We calculated the change in volume per atom, density of states near the Fermi level and distance to the site's neighbours for 9 germanium-doped crystals and collected the results in the table below. The method was r2SCAN, and the program was the unnamed code.

```
crystal   crystal structure                      defect  change in volume (%)  DOS within 0.4 eV of the Fermi level (states/eV per atom)  mean distance to neighbours (Å)
SrCuP              P6_3/mmc  Ge-doped, cell of 24 atoms                  1.53                                                       0.14                           2.4247
MnGaCo2             Heusler  Ge-doped, cell of 32 atoms                 -0.03                                                       0.71                           2.4376
Mg2Pd3Si               R-3m  Ge-doped, cell of 24 atoms                  0.89                                                       0.24                           2.5093
Al3Cu2                P-3m1  Ge-doped, cell of 30 atoms                  0.83                                                       0.25                           2.5285
GaFe3            Cu3Au type  Ge-doped, cell of 32 atoms                 -0.09                                                       0.43                           2.5746
Ti5Sn3             P6_3/mcm  Ge-doped, cell of 32 atoms                 -1.24                                                       0.81                           2.8247
TiAl2              I4_1/amd  Ge-doped, cell of 24 atoms                 -0.31                                                       0.44                           2.8335
Ti2GaN             P6_3/mmc  Ge-doped, cell of 32 atoms                 -0.27                                                       0.42                           2.8719
ThAl2           cubic Laves  Ge-doped, cell of 24 atoms                 -0.28                                                       0.72                           2.8873
```

The distance to the site's neighbours and the change in volume per atom tended to move in opposite directions. Crystals whose distance to the site's neighbours was larger mostly had a change in volume per atom that was smaller. The trend did not hold for every pair. Ge-doped Ti2GaN had the larger distance to the site's neighbours (2.8719 Å against 2.8247 Å), yet its change in volume per atom (-0.27 %) was larger than that of Ge-doped Ti5Sn3 (-1.24 %). The distance to the site's neighbours was largest for Ge-doped ThAl2 at 2.8873 Å and smallest for Ge-doped SrCuP at 2.4247 Å.